The entries of the following table give the mean nearest-neighbour distance and work function of 10 films with (110) faces that contain phosphorus, as computed with r2SCAN in the unnamed plane-wave code.

| crystal | crystal structure | film | mean nearest-neighbour distance (Å) | work function (eV) |
|---|---|---|---|---|
| CuP2(110) | P2_1/c | 10.6 Å | 2.2244 | 4.746 |
| IrGeP(110) | Pmn2_1 | 10.1 Å | 2.3271 | 4.914 |
| WP2(110) | C2/m | 8.7 Å | 2.3700 | 4.969 |
| Au2PbP2(110) | Cmcm | 12.7 Å | 2.4040 | 4.594 |
| LaIrP(110) | I4_1md | 4.4 Å | 2.4552 | 2.827 |
| NbP(110) | I4_1md | 3.5 Å | 2.4592 | 4.250 |
| ScAl2GaP4(110) | P4/mmm | 10.3 Å | 2.4768 | 4.734 |
| In3AsP2(110) | P4mm | 11.3 Å | 2.5776 | 4.358 |
| Sr2SnBiP2(110) | P4mm | 6.3 Å | 2.6764 | 3.816 |
| Ti10Ta5Bi3P2(110) | – | 12 Å, P at the surface | 2.7689 | 4.052 |

At 4.969 eV, the work function of WP2(110) is largest among these crystals, and at 2.827 eV, that of LaIrP(110) is smallest. On the whole, the work function runs against the mean nearest-neighbour distance, with crystals of larger mean nearest-neighbour distance mostly showing a smaller work function. The trend does not hold for every pair. For In3AsP2(110) the mean nearest-neighbour distance is 2.5776 Å, larger than the 2.4552 Å of LaIrP(110), but the work function of In3AsP2(110) is 4.358 eV, which is larger than the 2.827 eV found for LaIrP(110). Although the mean nearest-neighbour distance of LaIrP(110) (2.4552 Å) is close to that of NbP(110) (2.4592 Å), the work function is 2.827 eV for the one and 4.250 eV for the other.